Sheets that contain selenium compared by energy above the bulk, band gap and density of states near the Fermi level

For 10 sheets that contain selenium, the energy above the bulk, band gap and density of states near the Fermi level were calculated with CP2K 2026.2 at the LDA level and are given in the table.

```
crystal              form  energy above the bulk (J/m²)  band gap (eV)  DOS within 0.2 eV of the Fermi level (states/eV per atom)
GaSb3Te2Se4      2 layers                          0.28            0.0                                                       0.10
Sc2Te2Se     single layer                          0.27            0.0                                                       0.11
ZrSnSe4      single layer                          0.22            0.0                                                       0.21
TiSeS        single layer                          0.31            0.0                                                       0.27
TiSe2            2 layers                          0.31            0.0                                                       0.28
Bi3Se4       single layer                          0.28            0.0                                                       0.34
TiTeSe           2 layers                          0.28            0.0                                                       0.40
MnPSe3       single layer                          0.19            0.0                                                       0.41
CuSe             2 layers                          0.27            0.0                                                       0.41
NiSe             3 layers                          0.64            0.0                                                       1.11
```

NiSe has the highest energy above the bulk (0.64 J/m²) and MnPSe3 the lowest (0.19 J/m²). A clear trend of the density of states near the Fermi level with the energy above the bulk is not found for these crystals.